# Table of band gaps for crystals of two elements

Calculations with rMGGAC in VASP supplied the band gaps shown below for 8 crystals of two elements. The geometries were taken from an earlier relaxation with HSE06+D3. The mean atomic mass is not a calculated result but follows directly from the formula.

| crystal | band gap (eV) | mean atomic mass (u) |
|---|---|---|
| WS2 (P6_3/mmc) | 1.3 | 82.65 |
| SO2 (Aea2) | 3.4 | 21.35 |
| CO2 (rutile) | 7.8 | 14.67 |
| CS2 (rutile) | 3.7 | 25.38 |
| SiS2 (P2_1/c) | 4.1 | 30.74 |
| Se2C (rutile) | 2.9 | 56.65 |
| PtS2 (CdI2 type) | 1.1 | 86.40 |
| WSe2 (P6_3/mmc) | 1.2 | 113.93 |

The band gap is largest for CO2 and smallest for PtS2, the two values being 7.8 eV and 1.1 eV. As a rule, though not without exceptions, the crystals whose mean atomic mass is higher have the smaller band gap. One exception is SiS2: its mean atomic mass of 30.74 u is higher than the 21.35 u of SO2, but its band gap, 4.1 eV, is larger than that of SO2, 3.4 eV. Crystals that contain carbon, 3 in number, show a mean band gap of 4.8 eV, compared with 2.2 eV for the rest.